The calculations used PET-OMAD-S as implemented in UPET 0.3.1. They were carried out for 7 films that contain silicon. The table gives the resulting mean nearest-neighbour distance and surface energy.

```
crystal       crystal structure    film  mean nearest-neighbour distance (Å)  surface energy (J/m²)
AlSiP3(001)                Pnma   6.1 Å                                2.269                  0.494
SiC7(11-20)                P3m1   5.3 Å                                1.430                  0.866
NiSi(001)                 P2_13   4.5 Å                                2.278                  1.107
Si3C(11-20)                 R3m   5.1 Å                                1.981                  1.177
PdPtSi2(010)             P2_1/m   7.2 Å                                2.380                  1.629
TiSi2(001)                 Cmcm   7.2 Å                                2.459                  1.855
WSi2(101)                I4/mmm  11.9 Å                                2.554                  2.353
```

In most pairs of crystals, the one with the larger mean nearest-neighbour distance also has the higher surface energy. An exception appears with AlSiP3(001) and SiC7(11-20). With 2.269 Å, AlSiP3(001) has the larger mean nearest-neighbour distance, while SiC7(11-20) has 1.430 Å. The surface energy of AlSiP3(001), 0.494 J/m², is lower than the 0.866 J/m² of SiC7(11-20). The highest surface energy in the table belongs to WSi2(101), with 2.353 J/m². The lowest belongs to AlSiP3(001), with 0.494 J/m².